So far, 10 crystals of space group P-3m1 have been calculated with PET-MAD-S 1.6+D3(BJ) in UPET 0.3.1, and their mean nearest-neighbour distance and density are listed in the table. The column of mean atomic masses follows from each formula and needs no calculation.

| crystal | mean nearest-neighbour distance (Å) | mean atomic mass (u) | density (g/cm³) |
|---|---|---|---|
| HC | 1.1035 | 6.5 | 1.76 |
| Rb4TiPtCl12 | 2.5886 | 56.1 | 3.50 |
| Mg3As2 | 2.6476 | 44.6 | 3.58 |
| Sc2O3 | 2.0933 | 27.6 | 4.20 |
| Rb4TiPtBr12 | 2.7444 | 85.8 | 4.55 |
| Rb4TiPtF12 | 2.1342 | 45.2 | 4.77 |
| Ga4TeSe3 | 2.4725 | 80.4 | 5.17 |
| SrMg2Bi2 | 3.0303 | 110.8 | 5.81 |
| PtSn2Se6 | 2.6462 | 100.7 | 6.88 |
| WMoSe4 | 2.5267 | 99.3 | 7.94 |

Where the mean nearest-neighbour distance is larger, the mean atomic mass is usually higher too. The trend does not hold for Mg3As2 and Ga4TeSe3. Although Mg3As2 has the larger mean nearest-neighbour distance (2.6476 Å against 2.4725 Å), its mean atomic mass is lower: 44.6 u against 80.4 u.

In the comparison of Rb4TiPtBr12 with PtSn2Se6, we found a further exception. Here Rb4TiPtBr12 has the larger mean nearest-neighbour distance (2.7444 Å versus 2.6462 Å for PtSn2Se6), and still its mean atomic mass is lower (85.8 u versus 100.7 u). Similar mean nearest-neighbour distances do not mean similar mean atomic masses, as Mg3As2 and PtSn2Se6 show with 2.6476 Å and 2.6462 Å against 44.6 u and 100.7 u.